Crystals that contain indium compared by mean nearest-neighbour distance and shear modulus

Calculated values of mean nearest-neighbour distance and shear modulus are tabulated for 6 crystals that contain indium. The method is PBEsol and the program SIESTA.

| crystal | mean nearest-neighbour distance (Å) | shear modulus (GPa) |
|---|---|---|
| InPtSn (half-Heusler) | 2.788 | 31.6 |
| GaIn2Sb2As (Imm2) | 2.624 | 24.8 |
| In2CO (P-6m2) | 2.249 | 42.3 |
| MgIn4CdO8 (F-43m) | 2.146 | 48.1 |
| LiIn3 (Cu3Au type) | 3.174 | 12.8 |
| LiInTe2 (I-42d) | 2.758 | 10.4 |

There is a general tendency for the mean nearest-neighbour distance to decrease as the shear modulus increases. InPtSn and GaIn2Sb2As go against this: InPtSn has the higher shear modulus (31.6 GPa against 24.8 GPa), yet its mean nearest-neighbour distance is larger (2.788 Å against 2.624 Å). Of all the entries, LiIn3 has the largest mean nearest-neighbour distance, at 3.174 Å. The smallest is that of MgIn4CdO8, at 2.146 Å.